This page collects calculated change in volume per atom and distance to the site's neighbours for 8 point defects in crystals that contain titanium. The calculations used PET-MAD-S 1.6 as implemented in UPET.

```
crystal     crystal structure                      defect  change in volume (%)  mean distance to neighbours (Å)
Ti5Si3               P6_3/mcm                       5% Nb                  0.10                           2.9979
TiTa2Nb2N5               C2/m                        5% O                  0.43                           2.3464
TiMoCN                   P3m1   B-doped, cell of 32 atoms                  0.66                           2.2360
Ti2Pd                  I4/mmm  Zr-doped, cell of 27 atoms                  1.49                           2.9918
TiWN                       Cm                    16.7% Zr                  2.32                           2.1880
HfTiSi2Ge2               F222                    12.5% Sn                  2.70                           2.8884
Hf2Ti3C2N3                R3m                    11.1% Cl                  3.92                           2.4695
Ti2AlCu                P4/mmm                      25% Pb                  4.05                           2.9274
```

The change in volume per atom is largest for Ti2AlCu with 25% Pb and smallest for Ti5Si3 with 5% Nb, with values of 4.05 % and 0.10 %. No clear trend connects the distance to the site's neighbours with the change in volume per atom here.